Films that contain phosphorus compared by electron affinity and band gap

This memo covers 10 films that contain phosphorus. Their electron affinity and band gap come from PBE calculations run in GPAW 26.7.0 with local orbitals and are given in the table that follows. Structural relaxation was done separately, with PBEsol, ahead of the calculations reported here.

```
crystal           crystal structure                   film  electron affinity (eV)  band gap (eV)
Al3Ga2As2P3(010)                 Cm                  5.9 Å                     5.0           0.37
CdGeAsP(11-20)                  R3m                  8.2 Å                     4.5           0.47
Ga3As2P(100)                   Imm2                  5.9 Å                     4.8           0.28
Al2GaAsP2(010)                 Imm2                 11.7 Å                     4.2           1.05
Ga2AsP(11-20)                   R3m                  3.9 Å                     3.5           1.76
In2SbP(11-20)                  P3m1                  4.4 Å                     3.4           1.65
Al2GaP3(11-20)                 P3m1                  3.9 Å                     3.6           2.15
Al4GaP5(100)                    I-4                  8.6 Å                     4.7           0.70
Al2GaInP4(010)                   Cm                  9.8 Å                     4.4           1.06
Ga2SbP(10-10)                     –  8 Å, P at the surface                     4.5           0.69
```

In most rows, a larger electron affinity is paired with a smaller band gap. Treat this as a tendency, not a rule. A counterexample: Al2GaP3(11-20) (electron affinity 3.6 eV, band gap 2.15 eV) and In2SbP(11-20) (electron affinity 3.4 eV, band gap 1.65 eV). The electron affinity of Al2GaP3(11-20) is larger, yet its band gap is larger. Of the crystals listed, Al3Ga2As2P3(010) has the largest electron affinity (5.0 eV) and In2SbP(11-20) has the smallest electron affinity (3.4 eV).